Calculated Drude plasma energy, density of states near the Fermi level and product of resistivity and mean free path for crystals with the bcc structure

Below you will find 8 crystals with the bcc structure, each with its Drude plasma energy, density of states near the Fermi level and product of resistivity and mean free path as calculated in SIESTA 5.4.2 with PBE.

```json
[
  {"crystal": "K", "Drude plasma energy (eV)": 4.56, "DOS within 0.2 eV of the Fermi level (states/eV per atom)": 0.7, "resistivity × mean free path (×10⁻¹⁶ Ω m²)": 22.229},
  {"crystal": "Na", "Drude plasma energy (eV)": 6.18, "DOS within 0.2 eV of the Fermi level (states/eV per atom)": 0.4, "resistivity × mean free path (×10⁻¹⁶ Ω m²)": 14.098},
  {"crystal": "Li", "Drude plasma energy (eV)": 6.80, "DOS within 0.2 eV of the Fermi level (states/eV per atom)": 0.5, "resistivity × mean free path (×10⁻¹⁶ Ω m²)": 9.254},
  {"crystal": "W", "Drude plasma energy (eV)": 7.41, "DOS within 0.2 eV of the Fermi level (states/eV per atom)": 0.5, "resistivity × mean free path (×10⁻¹⁶ Ω m²)": 8.675},
  {"crystal": "Y", "Drude plasma energy (eV)": 4.32, "DOS within 0.2 eV of the Fermi level (states/eV per atom)": 2.5, "resistivity × mean free path (×10⁻¹⁶ Ω m²)": 8.439},
  {"crystal": "Pb", "Drude plasma energy (eV)": 9.17, "DOS within 0.2 eV of the Fermi level (states/eV per atom)": 0.6, "resistivity × mean free path (×10⁻¹⁶ Ω m²)": 7.931},
  {"crystal": "Sn", "Drude plasma energy (eV)": 11.01, "DOS within 0.2 eV of the Fermi level (states/eV per atom)": 0.6, "resistivity × mean free path (×10⁻¹⁶ Ω m²)": 6.146},
  {"crystal": "V", "Drude plasma energy (eV)": 8.03, "DOS within 0.2 eV of the Fermi level (states/eV per atom)": 1.8, "resistivity × mean free path (×10⁻¹⁶ Ω m²)": 3.526}
]
```

On the whole, the product of resistivity and mean free path goes down as the Drude plasma energy goes up: where the Drude plasma energy is higher, the product of resistivity and mean free path is mostly smaller. Compare Na with Y: the Drude plasma energy is 6.18 eV for Na and 4.32 eV for Y, so Na has the higher Drude plasma energy. Even so, its product of resistivity and mean free path of 14.098 ×10⁻¹⁶ Ω m² is larger than the 8.439 ×10⁻¹⁶ Ω m² of Y. Of the crystals in the table, K has the largest product of resistivity and mean free path (22.229 ×10⁻¹⁶ Ω m²) and V the smallest product of resistivity and mean free path (3.526 ×10⁻¹⁶ Ω m²).